For 8 crystals that contain cobalt I calculated the volume per atom, minimum optical phonon frequency, transverse speed of sound and Young's modulus with PET-OMat-S, running the calculations in UPET. The results are in the table that follows.

| crystal | structure | volume per atom (Å³) | min. optical phonon at Γ (cm⁻¹) | transverse speed of sound (km/s) | Young's modulus (GPa) |
|---|---|---|---|---|---|
| Mn3CoB4 | Pm | 8.207 | 203.39 | 4.8 | 391.51 |
| Li2VCo3O8 | R3m | 9.479 | 191.39 | 3.8 | 172.56 |
| Co2Ni3O5 | R-3m | 9.607 | 95.06 | 3.6 | 212.62 |
| LiCo3C | Pm-3m | 10.274 | 127.50 | 3.6 | 214.65 |
| MnFe2Co3Ni6 | Pmm2 | 11.074 | 114.47 | 3.2 | 226.42 |
| CoNi4Pt3Si8 | Pm | 13.360 | 77.18 | 2.8 | 175.52 |
| Mn3Co2NiGe6 | Cmmm | 14.521 | -79.18 | 3.3 | 207.22 |
| Al7Co | P2/m | 15.148 | -46.20 | 2.7 | 67.81 |

The volume per atom ranges from 8.207 Å³ for Mn3CoB4 to 15.148 Å³ for Al7Co. Crystals with a higher transverse speed of sound mostly have a smaller volume per atom. The tendency does not hold for Mn3Co2NiGe6 and MnFe2Co3Ni6. The transverse speed of sound of Mn3Co2NiGe6 is 3.3 km/s and that of MnFe2Co3Ni6 is 3.2 km/s, but the volume per atom of Mn3Co2NiGe6, 14.521 Å³, is larger than the 11.074 Å³ of MnFe2Co3Ni6. In the table below I list a negative frequency wherever the calculation gave an imaginary one. An imaginary frequency means that the structure is not stable in this form.